**Table of lattice parameter c and mean nearest-neighbour distance: crystals of space group Pmm2 that contain phosphorus**

For 6 crystals of space group Pmm2 that contain phosphorus, the lattice parameter c and mean nearest-neighbour distance were calculated with rVV10, using the unnamed code. The values are collected below.

| crystal | c (Å) | mean nearest-neighbour distance (Å) |
|---|---|---|
| SrPbPI | 8.36 | 2.909 |
| AlB3P2N2 | 5.62 | 1.633 |
| AlGa2BP4 | 6.61 | 2.120 |
| MnFePBr | 5.85 | 2.339 |
| Al2In2P3N | 5.42 | 2.233 |
| GaB3P2N2 | 5.37 | 1.621 |

The lattice parameter c ranges from 5.37 Å for GaB3P2N2 up to 8.36 Å for SrPbPI. Sorting by mean nearest-neighbour distance roughly sorts by lattice parameter c as well, in the same direction. This does not hold for MnFePBr against AlGa2BP4. With 2.339 Å its mean nearest-neighbour distance is larger than the 2.120 Å of AlGa2BP4, but its lattice parameter c is smaller: 5.85 Å compared with 6.61 Å. Averaged over the 3 crystals that contain nitrogen, the lattice parameter c is 5.47 Å. Over the rest it is 6.94 Å.